Calculated change in volume per atom, substitution energy and distance to the site's neighbours for point defects in crystals that contain carbon

This entry collects the change in volume per atom, substitution energy and distance to the site's neighbours of 13 point defects in crystals that contain carbon. All values come from SevenNet-l3i5 calculations run in SevenNet.

```json
[
  {"crystal": "TaNb2CN2", "crystal structure": "C2", "defect": "O-doped, +2.4% biaxial strain in the (100) plane, cell of 24 atoms", "change in volume (%)": -0.601, "substitution energy (eV)": -3.4, "mean distance to neighbours (Å)": 2.2978},
  {"crystal": "Si4SnC5", "crystal structure": "P3m1", "defect": "N-doped, cell of 40 atoms", "change in volume (%)": -0.239, "substitution energy (eV)": -0.8, "mean distance to neighbours (Å)": 1.9424},
  {"crystal": "NbSiC2", "crystal structure": "P3m1", "defect": "Ta-doped, cell of 36 atoms", "change in volume (%)": 0.040, "substitution energy (eV)": -0.2, "mean distance to neighbours (Å)": 2.0879},
  {"crystal": "Ti4NbAl2C3", "crystal structure": "R3m", "defect": "B-doped, cell of 40 atoms", "change in volume (%)": 0.385, "substitution energy (eV)": 0.7, "mean distance to neighbours (Å)": 2.2192},
  {"crystal": "Zr4C3N", "crystal structure": "R-3m", "defect": "F-doped, cell of 32 atoms", "change in volume (%)": 0.620, "substitution energy (eV)": -0.8, "mean distance to neighbours (Å)": 2.4637},
  {"crystal": "NbW2CN2", "crystal structure": "P3m1", "defect": "Hf-doped, cell of 24 atoms", "change in volume (%)": 0.653, "substitution energy (eV)": -0.8, "mean distance to neighbours (Å)": 2.2971},
  {"crystal": "TiSiC2", "crystal structure": "P3m1", "defect": "Nb-doped, cell of 36 atoms", "change in volume (%)": 0.671, "substitution energy (eV)": 0.5, "mean distance to neighbours (Å)": 2.0494},
  {"crystal": "C", "crystal structure": "diamond", "defect": "B-doped, cell of 32 atoms", "change in volume (%)": 0.819, "substitution energy (eV)": 1.0, "mean distance to neighbours (Å)": 1.6105},
  {"crystal": "TaW2C", "crystal structure": "R-3m", "defect": "In-doped, cell of 28 atoms", "change in volume (%)": 0.885, "substitution energy (eV)": 1.0, "mean distance to neighbours (Å)": 3.0074},
  {"crystal": "SiC", "crystal structure": "zinc blende", "defect": "Ga-doped, cell of 32 atoms", "change in volume (%)": 1.303, "substitution energy (eV)": 1.5, "mean distance to neighbours (Å)": 2.0390},
  {"crystal": "Ti3CN2", "crystal structure": "P-3m1", "defect": "F-doped, cell of 24 atoms", "change in volume (%)": 1.595, "substitution energy (eV)": -0.4, "mean distance to neighbours (Å)": 2.2867},
  {"crystal": "Y2C3N6", "crystal structure": "C2/m", "defect": "Ga-doped, cell of 33 atoms", "change in volume (%)": 2.592, "substitution energy (eV)": 2.9, "mean distance to neighbours (Å)": 1.7441},
  {"crystal": "HfNbCN", "crystal structure": "R3m", "defect": "Bi-doped, cell of 28 atoms", "change in volume (%)": 3.640, "substitution energy (eV)": 6.1, "mean distance to neighbours (Å)": 2.4656}
]
```

On the whole, the change in volume per atom follows the substitution energy. Where the substitution energy is higher, the change in volume per atom is usually larger too. Not every pair follows it, however. For Ta-doped NbSiC2 the substitution energy is -0.2 eV and for Hf-doped NbW2CN2 it is -0.8 eV, so Ta-doped NbSiC2 has the higher substitution energy, but its change in volume per atom of 0.040 % is smaller than the 0.653 % found for Hf-doped NbW2CN2. At 6.1 eV, the substitution energy of Bi-doped HfNbCN is the highest listed, whereas that of O-doped TaNb2CN2, at -3.4 eV, is the lowest.

The defect energies are for neutral defects, where atoms are exchanged with the pure elements.